Table of minimum direct gaps for crystals that contain thallium

Calculations with HSE06@PBE in GPAW give the minimum direct gaps of 13 crystals that contain thallium. The table collects the results. Each structure had first been relaxed with a different method, PBE. One column differs in kind. The mean atomic mass follows from the formula and is not a calculated result.

| crystal | minimum direct gap (eV) | mean atomic mass (u) |
|---|---|---|
| Cs2TlBiI6 (Fm-3m) | 1.778 | 144 |
| ZrZnTl2S4 (C2/m) | 2.003 | 87 |
| NaTlI2 (P4/mmm) | 3.169 | 120 |
| TlCl (zinc blende) | 4.199 | 120 |
| TlBr (zinc blende) | 3.840 | 142 |
| Cs3Tl2Cl5 (P4/mmm) | 4.731 | 98 |
| TlCl (rock salt) | 3.251 | 120 |
| Tl2SiF6 (Fm-3m) | 6.223 | 61 |
| GaTlF4 (I-4m2) | 6.104 | 58 |
| CsTlAs2F12 (P-1) | 6.526 | 45 |
| Cs4TlF5 (C2/m) | 5.948 | 83 |
| TlAgSe (Pnma) | 1.182 | 130 |
| TlI (zinc blende) | 3.480 | 166 |

The minimum direct gap reaches its maximum for CsTlAs2F12 and its minimum for TlAgSe. The two values are 6.526 eV and 1.182 eV. The minimum direct gap and the mean atomic mass tend to move in opposite directions. Where the minimum direct gap is larger, the mean atomic mass is mostly lower. TlBr is an exception. Its minimum direct gap is larger than that of ZrZnTl2S4 (3.840 eV against 2.003 eV). Yet its mean atomic mass, 142 u, is higher than that of ZrZnTl2S4, 87 u. A single element changes in the series TlCl (zinc blende) 4.199 eV, TlBr 3.840 eV, TlI 3.480 eV, each time to the one below it. The minimum direct gap goes down each time.